**Point defects in crystals that contain nickel: maximum shift of a host atom and outward shift of the neighbours**

Here we look at 9 point defects in crystals that contain nickel. The table shows their maximum shift of a host atom and outward shift of the neighbours. We calculated these values with SevenNet-l3i5, using SevenNet.

| crystal | crystal structure | defect | max. shift of a host atom (Å) | mean outward shift of neighbours (Å) |
|---|---|---|---|---|
| SrNi2As2 | I4/mmm | As vacancy, +1.2% biaxial strain in the (001) plane, cell of 24 atoms | 0.58 | 0.574 |
| FeNiPd2 | P2/m | Ni-on-Pd antisite (next to 2 Fe, 4 Ni and 6 Pd), cell of 32 atoms | 0.09 | −0.054 |
| NiAs | NiAs type | As-on-Ni antisite, cell of 32 atoms | 0.18 | 0.138 |
| NiSi | P2_13 | Si vacancy, cell of 31 atoms | 0.14 | 0.072 |
| Zn2Ni3O8 | P6_3mc | Ni-on-Zn antisite (6-fold site), cell of 26 atoms | 0.06 | −0.043 |
| NiSi2 | fluorite | Ni-on-Si antisite, cell of 24 atoms | 0.13 | 0.106 |
| NiO | R-3m | Ni vacancy, cell of 27 atoms | 0.13 | 0.134 |
| Hf3Ni2Si3 | Cmcm | Hf vacancy (16-fold site), cell of 47 atoms | 0.10 | −0.007 |
| NiPt3 | Cu3Au type | Ni-on-Pt antisite, cell of 32 atoms | 0.04 | −0.029 |

Which crystal has the largest maximum shift of a host atom? The answer is the As vacancy in SrNi2As2, with 0.58 Å. The smallest maximum shift of a host atom is found for the Ni-on-Pt antisite in NiPt3, with 0.04 Å. The maximum shift of a host atom and the outward shift of the neighbours tend to move together. Where the maximum shift of a host atom is larger, the outward shift of the neighbours is usually larger too. A few crystals may not follow this. Here is one exception. The maximum shift of a host atom of the Ni-on-Pd antisite in FeNiPd2 is 0.09 Å, and that of the Ni-on-Pt antisite in NiPt3 is 0.04 Å. So the Ni-on-Pd antisite in FeNiPd2 has the larger maximum shift of a host atom. But the outward shift of the neighbours of the Ni-on-Pd antisite in FeNiPd2 is smaller: −0.054 Å, compared with −0.029 Å for the Ni-on-Pt antisite in NiPt3.